Crystals of two elements, calculated Fermi velocities

The Fermi velocities shown here for 10 crystals of two elements are calculated values. VASP 6.6.1 was used, with optB86b-vdW as the method. The crystal structures had been relaxed with PBE before these calculations. Unlike the other columns, the mean atomic mass follows directly from the formula.

\begin{tabular}{lrrr}
\hline
crystal & structure & mean atomic mass (u) & mean Fermi velocity (×10⁵ m/s) \\
\hline
CuO & P4\_2/mmc & 40 & 2.92 \\
CoCu & WC type & 61 & 3.06 \\
Ti2O & CdI2 type & 37 & 3.78 \\
TiMo & Cmmm & 72 & 4.38 \\
MnZn3 & Cu3Au type & 63 & 4.69 \\
ZrC & rock salt & 52 & 5.61 \\
CdAs & rock salt & 94 & 8.85 \\
Sn3C & R3m & 92 & 9.22 \\
GaPb & R-3m & 138 & 11.96 \\
SnP & I4mm & 75 & 12.97 \\
\hline
\end{tabular}

The Fermi velocity of SnP, 12.97 ×10⁵ m/s, is the highest value in the table. At the other end, 2.92 ×10⁵ m/s is obtained for CuO. In general, the mean atomic mass is higher where the Fermi velocity is higher. This does not hold for every pair. ZrC has a higher Fermi velocity than TiMo (5.61 ×10⁵ m/s against 4.38 ×10⁵ m/s), but a lower mean atomic mass (52 u against 72 u).